### Computed density and volume per atom for crystals that contain oxygen

This table gives calculated density and volume per atom for 13 crystals that contain oxygen. The calculations used PBEsol+D3(BJ) and were run in VASP 6.6.1. The mean atomic mass is not a calculated result. It follows from the formula.

```
crystal,density (g/cm³),volume per atom (Å³),mean atomic mass (u)
HfO2 (P2_12_12),11.16,10.44,70.16
HfO2 (rutile),9.57,12.18,70.16
CdO (rock salt),8.38,12.73,64.20
CO2 (I-42d),3.23,7.53,14.67
LuIO (P4/nmm),8.39,20.97,105.96
SrO (P6_3/mmc),4.41,19.50,51.81
CaO (I4_1md),3.55,13.10,28.04
HfO2 (P2_1/c),10.53,11.07,70.16
CeO2 (fluorite),7.39,12.89,57.37
SrO (rock salt),5.23,16.45,51.81
CaO (rock salt),3.52,13.23,28.04
SiO2 (P4_12_12),2.46,13.50,20.03
BiClO (P4/nmm),8.16,17.67,86.81
```

Of all entries, LuIO has the largest volume per atom (20.97 Å³) and CO2 the smallest volume per atom (7.53 Å³). There is no obvious link between the volume per atom and the density here. The density is set by the mean atomic mass and the volume per atom, as their ratio. If the mass is in u and the volume in Å³, multiplying by 1.6605 gives g/cm³.